# Calculated values of mean nearest-neighbour distance, maximum atomic spin moment and density of states near the Fermi level for films that contain cobalt

We calculated the mean nearest-neighbour distance, maximum atomic spin moment and density of states near the Fermi level of 8 films that contain cobalt with PBEsol, running VASP 6.6.1, and the values are set out in the table below.

| crystal | crystal structure | film | mean nearest-neighbour distance (Å) | max. spin moment of an atom (μB) | DOS within 0.2 eV of the Fermi level (states/eV per atom) |
|---|---|---|---|---|---|
| Fe3Co(010) | Immm | 7.9 Å | 2.39 | 2.67 | 0.73 |
| HfCoSi(110) | half-Heusler | 10.1 Å | 2.38 | 0.00 | 0.89 |
| CoCu(11-20) | WC type | 3.7 Å | 2.31 | 1.87 | 1.08 |
| Mn2CoPd(110) | P4/mmm | 4.1 Å | 2.44 | 3.60 | 1.13 |
| Fe2Co2NiPt(010) | Amm2 | 5.5 Å | 2.47 | 2.98 | 1.16 |
| CoNiPd(110) | I4mm | 9.2 Å | 2.42 | 1.98 | 1.25 |
| CoPd(10-10) | R-3m | 4.6 Å | 2.41 | 2.00 | 1.28 |
| CoIr(001) | C2/m | 17.3 Å | 2.50 | 1.51 | 1.45 |

The mean nearest-neighbour distance ranged from 2.31 Å for CoCu(11-20) to 2.50 Å for CoIr(001). As a tendency, the mean nearest-neighbour distance increased along with the density of states near the Fermi level across the table. This did not hold for CoCu(11-20) and Fe3Co(010). The density of states near the Fermi level of CoCu(11-20) was higher (1.08 states/eV per atom against 0.73 states/eV per atom), while its mean nearest-neighbour distance was smaller (2.31 Å against 2.39 Å). The comparison of CoPd(10-10) with Mn2CoPd(110) gave one more exception. In spite of the higher density of states near the Fermi level of CoPd(10-10), 1.28 states/eV per atom compared with 1.13 states/eV per atom, its mean nearest-neighbour distance of 2.41 Å was smaller than the 2.44 Å of Mn2CoPd(110).